Table of calculated distance to the site's neighbours and density of states near the Fermi level for tin-doped crystals

Calculations with VASP 6.6.1 at the PBE level yielded the distance to the site's neighbours and density of states near the Fermi level reported below for 14 tin-doped crystals.

```json
[
  {"crystal": "AlIn2Sb2As", "crystal structure": "P3m1", "defect": "Sn-doped, cell of 24 atoms", "mean distance to neighbours (Å)": 2.818, "DOS within 0.4 eV of the Fermi level (states/eV per atom)": 0.128},
  {"crystal": "AlGa3As2N2", "crystal structure": "P3m1", "defect": "Sn-doped, cell of 32 atoms", "mean distance to neighbours (Å)": 2.142, "DOS within 0.4 eV of the Fermi level (states/eV per atom)": 0.133},
  {"crystal": "BaSrHfTaO6", "crystal structure": "F-43m", "defect": "Sn-doped, cell of 40 atoms", "mean distance to neighbours (Å)": 2.078, "DOS within 0.4 eV of the Fermi level (states/eV per atom)": 0.182},
  {"crystal": "AlInSbN", "crystal structure": "R3m", "defect": "Sn-doped, cell of 28 atoms", "mean distance to neighbours (Å)": 2.721, "DOS within 0.4 eV of the Fermi level (states/eV per atom)": 0.250},
  {"crystal": "ZrN", "crystal structure": "rock salt", "defect": "Sn-doped, cell of 32 atoms", "mean distance to neighbours (Å)": 2.345, "DOS within 0.4 eV of the Fermi level (states/eV per atom)": 0.332},
  {"crystal": "CdAgSb", "crystal structure": "half-Heusler", "defect": "Sn-doped, cell of 24 atoms", "mean distance to neighbours (Å)": 2.892, "DOS within 0.4 eV of the Fermi level (states/eV per atom)": 0.346},
  {"crystal": "ZrHfAs2", "crystal structure": "P-6m2", "defect": "Sn-doped, cell of 32 atoms", "mean distance to neighbours (Å)": 2.916, "DOS within 0.4 eV of the Fermi level (states/eV per atom)": 0.346},
  {"crystal": "ZrAs", "crystal structure": "P6_3/mmc", "defect": "Sn-doped, cell of 32 atoms", "mean distance to neighbours (Å)": 2.919, "DOS within 0.4 eV of the Fermi level (states/eV per atom)": 0.371},
  {"crystal": "Ti6Al16Ir7", "crystal structure": "Fm-3m", "defect": "Sn-doped, cell of 29 atoms", "mean distance to neighbours (Å)": 2.753, "DOS within 0.4 eV of the Fermi level (states/eV per atom)": 0.433},
  {"crystal": "CaAl2", "crystal structure": "cubic Laves", "defect": "Sn-doped, cell of 24 atoms", "mean distance to neighbours (Å)": 2.947, "DOS within 0.4 eV of the Fermi level (states/eV per atom)": 0.490},
  {"crystal": "Zr4AlCdC2", "crystal structure": "P-6m2", "defect": "Sn-doped, −0.75% biaxial strain in the (0001) plane, cell of 32 atoms", "mean distance to neighbours (Å)": 3.191, "DOS within 0.4 eV of the Fermi level (states/eV per atom)": 0.516},
  {"crystal": "CrSb2", "crystal structure": "I4/mcm", "defect": "Sn-doped, cell of 24 atoms", "mean distance to neighbours (Å)": 2.888, "DOS within 0.4 eV of the Fermi level (states/eV per atom)": 0.694},
  {"crystal": "Ti2Ga", "crystal structure": "P6_3/mmc", "defect": "Sn-doped, cell of 36 atoms", "mean distance to neighbours (Å)": 2.883, "DOS within 0.4 eV of the Fermi level (states/eV per atom)": 1.076},
  {"crystal": "Nb", "crystal structure": "bcc", "defect": "Sn-doped, cell of 32 atoms", "mean distance to neighbours (Å)": 2.924, "DOS within 0.4 eV of the Fermi level (states/eV per atom)": 1.244}
]
```

Across the table, the density of states near the Fermi level generally follows the distance to the site's neighbours: where the distance to the site's neighbours is larger, the density of states near the Fermi level is usually higher too. This trend does not hold for every pair, however. Of Sn-doped ZrAs and Sn-doped Ti2Ga, Sn-doped ZrAs has the larger distance to the site's neighbours (2.919 Å against 2.883 Å), yet its density of states near the Fermi level (0.371 states/eV per atom) is lower than that of Sn-doped Ti2Ga (1.076 states/eV per atom). For the 3 crystals that contain nitrogen, the mean distance to the site's neighbours amounts to 2.403 Å, whereas the other crystals have a mean of 2.837 Å. Of all entries, Sn-doped Zr4AlCdC2 shows the largest distance to the site's neighbours, 3.191 Å, and Sn-doped BaSrHfTaO6 the smallest, 2.078 Å. The distance to the site's neighbours of Sn-doped ZrHfAs2 (2.916 Å) is close to that of Sn-doped Nb (2.924 Å), yet the two differ markedly in density of states near the Fermi level, with 0.346 states/eV per atom against 1.244 states/eV per atom.